### Results for crystals of space group Fm-3m that contain oxygen: lattice parameter a and Poisson's ratio

Using MACE with MACE-MPA-0+D3(BJ), we calculated the lattice parameter a and Poisson's ratio of 10 crystals of space group Fm-3m that contain oxygen. The table summarizes the values. Calculations of this kind do not show whether all of these crystals can be made, and some of them exist only on paper.

```
crystal     a (Å)  Poisson's ratio
BaSrTi2O6  7.9284            0.240
Sr2HfGeO6  7.9123            0.247
Sr2TiSnO6  7.9882            0.249
Ba2TaAlO6  7.9972            0.251
Ba2GdSbO6  8.5158            0.256
BaTi2PbO6  7.9577            0.262
BaCaZr2O6  8.3742            0.271
LiLaSn2O6  8.0699            0.277
Sr2TiPbO6  8.1665            0.283
Ba2BiSbO6  8.6383            0.304
```

In most cases, a higher Poisson's ratio goes together with a larger lattice parameter a. Compare LiLaSn2O6 and Ba2GdSbO6: the Poisson's ratio is higher for LiLaSn2O6 (0.277 as opposed to 0.256), yet the lattice parameter a of LiLaSn2O6 is smaller, at 8.0699 Å against 8.5158 Å. Averaged over the 4 crystals that contain strontium, the lattice parameter a is 7.9989 Å, compared with 8.2589 Å for the rest.